Band gap, surface energy and electron affinity of films that contain arsenic

Here 14 films that contain arsenic are set side by side by their band gap, surface energy and electron affinity. Every value was computed with r2SCAN using VASP 6.6.1.

| crystal | crystal structure | film | band gap (eV) | surface energy (J/m²) | electron affinity (eV) |
|---|---|---|---|---|---|
| Al2GaAsP2(11-20) | P3m1 | 5.9 Å | 0.696 | 0.984 | 5.0 |
| NaBeAs(11-20) | P6_3/mmc | 5.7 Å | 1.636 | 0.936 | 3.0 |
| AlGaSbAs(11-20) | R3m | 6.3 Å | 0.358 | 0.690 | 4.8 |
| KSnAs(10-10) | P6_3mc | 7.1 Å | 0.487 | 0.581 | 2.7 |
| Al2GaSbAs2(100) | I-4m2 | 4.2 Å | 1.498 | 0.579 | 3.8 |
| RhAsTe(001) | P2_13 | 15.4 Å | 0.220 | 0.929 | 4.8 |
| Ga5As2P3(100) | C2 | 8.7 Å | 1.199 | 1.248 | 3.8 |
| Al3Ga3Sb2As4(010) | Cm | 12.5 Å | 0.857 | 0.786 | 4.1 |
| AlAs(110) | zinc blende | 6.1 Å | 0.621 | 0.917 | 5.0 |
| SrCuAs(11-20) | P6_3/mmc | 8.4 Å | 0.784 | 0.940 | 2.7 |
| CaAgAs(11-20) | P6_3/mmc | 8.8 Å | 0.496 | 0.896 | 3.5 |
| GaIn2SbAs2(100) | Imm2 | 4.3 Å | 1.676 | 0.451 | 3.6 |
| Al4SbAs2P(11-20) | P3m1 | 6.1 Å | 0.990 | 0.731 | 4.4 |
| AlGa4As5(010) | Cm | 6.0 Å | 0.546 | 0.794 | 4.8 |

Knowing the surface energy of a crystal here says little about its electron affinity, as the two do not follow each other in any clear way. The highest surface energy in the table belongs to Ga5As2P3(100), at 1.248 J/m², while GaIn2SbAs2(100) sits at the other end with 0.451 J/m². KSnAs(10-10) and Al2GaSbAs2(100) are almost identical in surface energy, at 0.581 J/m² and 0.579 J/m², yet their electron affinity differs clearly: 2.7 eV against 3.8 eV.